# Crystals that contain mercury: band gaps

For 8 crystals that contain mercury, the following table gives the band gaps as calculated with optB88-vdW in CP2K. Before these calculations, the crystal structures are relaxed with r2SCAN. The formula fixes the mean atomic mass, so this column does not depend on the calculations.

```
crystal        structure  mean atomic mass (u)  band gap (eV)
HgPtSi      half-Heusler                   141           0.00
HgPt3         Cu3Au type                   196           0.00
MgZn4Hg3S8           R3m                    72           0.76
YHg            CsCl type                   145           0.00
Mg3Zn4HgS8           R3m                    49           1.74
ZnHgS2               R3m                    83           0.33
MgZn2HgS4             Pm                    60           1.14
Y4InAgHg2           R-3m                   122           0.00
```

In most cases, a crystal with a larger band gap has a lower mean atomic mass. For the crystals that contain magnesium, 3 in number, the mean band gap is 1.21 eV, while the remaining crystals average 0.07 eV.